Films that contain cadmium: ionisation energy, electron affinity and band gap

In this example we look at 10 films that contain cadmium. For each of them the table gives the ionisation energy, electron affinity and band gap, all calculated with HSE06@PBE using GPAW. It is important to know that the atomic positions and cell shapes came from an earlier relaxation with PBE.

| crystal | crystal structure | film | ionisation energy (eV) | electron affinity (eV) | band gap (eV) |
|---|---|---|---|---|---|
| CdF2(111) | fluorite | 12.7 Å | 9.972 | 4.9 | 5.07 |
| CdSO4(100) | Pmn2_1 | 6.6 Å | 8.949 | 4.3 | 4.62 |
| CdTe(11-20) | wurtzite | 4.7 Å | 6.040 | 3.2 | 2.88 |
| Zn2CdSeS2(100) | Imm2 | 6.0 Å | 6.516 | 3.7 | 2.84 |
| MgZnCdO3(11-20) | P3m1 | 6.7 Å | 6.889 | 4.1 | 2.76 |
| CdHgS2(11-20) | P3m1 | 4.2 Å | 6.571 | 3.8 | 2.73 |
| Cd3Te2S(100) | I-4m2 | 4.5 Å | 5.810 | 3.5 | 2.32 |
| CdSe(110) | zinc blende | 11.0 Å | 6.238 | 4.3 | 1.91 |
| BeCdHgTe3(11-20) | P3m1 | 8.9 Å | 5.613 | 3.7 | 1.87 |
| In2CdSe4(101) | I-42m | 15.9 Å | 6.383 | 4.8 | 1.60 |

The ionisation energy and the electron affinity generally go up together here: where the ionisation energy is higher, the electron affinity is usually larger too. We should not expect the rule to hold for every pair. For MgZnCdO3(11-20) and In2CdSe4(101), the ionisation energy values are 6.889 eV and 6.383 eV, so MgZnCdO3(11-20) has the higher one, but the electron affinity values are 4.1 eV and 4.8 eV, and the electron affinity of MgZnCdO3(11-20) is smaller. It can also help to split the table into groups. The 3 crystals that contain tellurium have a mean ionisation energy of 5.821 eV, while the rest have a mean of 7.360 eV.